**Crystals of space group Fmm2 that contain nitrogen: mean nearest-neighbour distances**

For 10 crystals of space group Fmm2 that contain nitrogen, mean nearest-neighbour distances were calculated with PET-OMat-S, using UPET. The table gives the results. Mean atomic mass is a property of the formula, not a result of these runs.

| crystal | mean nearest-neighbour distance (Å) | mean atomic mass (u) |
|---|---|---|
| Al2Ga2AsN3 | 2.0078 | 39 |
| Al2B2P3N | 1.8768 | 23 |
| TaW7N8 | 2.2055 | 99 |
| AlGaIn2N4 | 1.9865 | 48 |
| TaNb7N8 | 2.2363 | 59 |
| AlGa3As2N2 | 2.1245 | 52 |
| Na4P3C4N | 1.8433 | 21 |
| Nb4C3N | 2.2613 | 53 |
| TaV7N8 | 2.0636 | 41 |
| Na4PC4N3 | 1.7010 | 18 |

Mostly, the mean atomic mass is higher in crystals whose mean nearest-neighbour distance is larger. The tendency does not always hold. For Nb4C3N, the mean nearest-neighbour distance is larger than for TaW7N8 (2.2613 Å against 2.2055 Å), and still its mean atomic mass is lower (53 u against 99 u). 2.2613 Å for Nb4C3N is the largest mean nearest-neighbour distance listed. The smallest is 1.7010 Å, for Na4PC4N3.